Volume per atom, band gap and density of crystals that contain sulfur

Calculations with PBEsol in Quantum ESPRESSO gave the volume per atom, band gap and density listed here for 10 crystals that contain sulfur.

| crystal | structure | volume per atom (Å³) | band gap (eV) | density (g/cm³) |
|---|---|---|---|---|
| La2ScAlS6 | P4/mmm | 21.02 | 0.9 | 4.282 |
| NiSbS | P2_13 | 16.75 | 0.0 | 7.021 |
| Sn2TeS | P4/mmm | 27.60 | 0.0 | 5.973 |
| RbScS2 | R-3m | 23.46 | 1.6 | 3.442 |
| Sr2SeS | R-3m | 28.11 | 2.1 | 4.228 |
| Hg4TeSeS2 | P-4m2 | 28.51 | 0.0 | 7.811 |
| Zr3HfS8 | P-4m2 | 19.95 | 0.7 | 4.915 |
| ZnHg2SeS2 | I-4m2 | 24.20 | 0.0 | 6.971 |
| VGaS4 | Cmcm | 20.22 | 0.4 | 3.407 |
| HgS | wurtzite | 25.47 | 0.0 | 7.585 |

Across the table, the band gap tends to be smaller in crystals whose density is higher. La2ScAlS6 and VGaS4 go against this tendency. The density of La2ScAlS6 is higher (4.282 g/cm³ against 3.407 g/cm³), yet its band gap is larger: 0.9 eV against 0.4 eV.